**Calculated substitution energy and change in volume per atom of indium-doped crystals**

Calculations with PET-OMat-S in UPET supplied the substitution energy and change in volume per atom shown below for 9 indium-doped crystals.

| crystal | crystal structure | defect | substitution energy (eV) | change in volume (%) |
|---|---|---|---|---|
| TiRuO4 | Cmmm | In-doped, cell of 24 atoms | 4.8 | 3.24 |
| ScAlGa2O6 | R3 | In-doped, cell of 40 atoms | 1.1 | 2.16 |
| Co2PdPtSi2 | P-4m2 | In-doped, cell of 24 atoms | 1.9 | 1.99 |
| Ga2O3 | R-3c | In-doped, cell of 40 atoms | 1.0 | 1.94 |
| Mg3B2O6 | Pnnm | In-doped, cell of 44 atoms | 4.4 | 1.81 |
| SiGe3 | P3m1 | In-doped, cell of 32 atoms | 0.9 | 1.75 |
| Ge | diamond | In-doped, cell of 32 atoms | 0.6 | 1.52 |
| MgCd3Te4 | R3m | In-doped, cell of 32 atoms | 0.5 | 0.67 |
| SiGe2Sn | P3m1 | In-doped, cell of 32 atoms | 0.3 | −0.15 |

On the whole, the change in volume per atom is larger where the substitution energy is higher. Compared with In-doped ScAlGa2O6, In-doped Mg3B2O6 has the higher substitution energy (4.4 eV against 1.1 eV) and yet the smaller change in volume per atom (1.81 % against 2.16 %). The substitution energy ranges from 0.3 eV for In-doped SiGe2Sn to 4.8 eV for In-doped TiRuO4. Splitting the table gives a mean substitution energy of 2.8 eV for the 4 crystals that contain oxygen and of 0.8 eV for all others.

All defects are taken as neutral, with energies referred to exchange of atoms with the pure elements.